Each row of the table is one of 10 aluminium-doped crystals. The columns give the maximum gap near the Fermi level, change in volume per atom and distance to the site's neighbours from r2SCAN calculations. GPAW 26.7.0 was used for all of them.

| crystal | crystal structure | defect | max. gap near the Fermi level (eV) | change in volume (%) | mean distance to neighbours (Å) |
|---|---|---|---|---|---|
| Si7Sn | Amm2 | Al-doped, cell of 32 atoms | 0.244 | -1.123 | 2.42 |
| SiGe7 | P3m1 | Al-doped, cell of 32 atoms | 0.261 | 0.704 | 2.45 |
| SiGe | P-3m1 | Al-doped, cell of 32 atoms | 0.417 | 0.804 | 2.44 |
| SiGe3 | R3m | Al-doped, cell of 28 atoms | 0.553 | 0.377 | 2.46 |
| ZnCdHgTe3 | P3m1 | Al-doped, cell of 24 atoms | 0.570 | -0.249 | 2.66 |
| Si3Ge4Sn | P-43m | Al-doped, cell of 32 atoms | 0.571 | -1.155 | 2.44 |
| Cd4Se3S | P-43m | Al-doped, cell of 32 atoms | 1.137 | -0.332 | 2.40 |
| SnC | zinc blende | Al-doped, cell of 32 atoms | 1.238 | -1.577 | 2.06 |
| GeC | P3m1 | Al-doped, cell of 30 atoms | 2.114 | 0.186 | 2.00 |
| C | diamond | Al-doped, cell of 54 atoms | 3.458 | 3.477 | 1.78 |

Crystals with a larger maximum gap near the Fermi level mostly have a smaller distance to the site's neighbours. This is a tendency, not a strict rule. Compare Al-doped ZnCdHgTe3 with Al-doped Si7Sn. The maximum gap near the Fermi level of Al-doped ZnCdHgTe3 is larger, 0.570 eV against 0.244 eV. But the distance to the site's neighbours of Al-doped ZnCdHgTe3 is larger, 2.66 Å against 2.42 Å. Of all crystals in the table, Al-doped C has the largest maximum gap near the Fermi level, at 3.458 eV. The smallest maximum gap near the Fermi level belongs to Al-doped Si7Sn, at 0.244 eV. Consider the 3 crystals that contain carbon. Their maximum gap near the Fermi level averages 2.270 eV. For all other crystals, the average is 0.536 eV.